Listed below are 10 crystals that contain calcium with their band gap and volume per atom. All values were calculated with PBEsol, using GPAW.

```
crystal     structure  band gap (eV)  volume per atom (Å³)
BaCa2Sb2        P-3m1            1.1                  37.7
Ca2AsI           R-3m            1.4                  29.9
CaBr2        fluorite            3.7                  29.2
Ca2AgGe          Amm2            0.0                  24.8
CaGe2          P6_3mc            0.0                  23.1
CaGe2          P6/mmm            0.0                  22.8
SrCa3Si8         C222            0.0                  20.7
CaZrNi4Ge4       C2/m            0.0                  15.2
CaZr2SnO6      P4/mmm            2.7                  13.8
CaZn3O4          Amm2            1.2                  13.6
```

In this set, the band gap does not follow the volume per atom in any clear way. Of the crystals listed, BaCa2Sb2 has the largest volume per atom (37.7 Å³). The smallest belongs to CaZn3O4 (13.6 Å³).